Calculated surface energy and mean nearest-neighbour distance for films that contain gallium

The table below lists surface energy and mean nearest-neighbour distance for 8 films that contain gallium. All values are calculated, using SevenNet-0 in SevenNet.

| crystal | crystal structure | film | surface energy (J/m²) | mean nearest-neighbour distance (Å) |
|---|---|---|---|---|
| GaIn4As4P(010) | Imm2 | 6.3 Å | 0.5 | 2.582 |
| Sc2GaN3(010) | Immm | 6.7 Å | 1.0 | 2.183 |
| YGa2(11-20) | P6/mmm | 6.3 Å | 1.1 | 2.724 |
| GaCuO2(10-10) | P6_3/mmc | 13.1 Å | 0.6 | 1.893 |
| Ga5Sb4As(100) | Imm2 | 6.5 Å | 0.4 | 2.577 |
| Ga2InAs3(010) | Imm2 | 12.5 Å | 0.5 | 2.503 |
| Al2GaAs3(001) | Immm | 22.4 Å | 0.4 | 2.591 |
| MnGa(101) | P4/mmm | 13.1 Å | 1.2 | 2.613 |

In this set, mean nearest-neighbour distance and surface energy look unrelated. The mean surface energy is 0.5 J/m² for the 4 crystals that contain arsenic. For all others it is 1.0 J/m².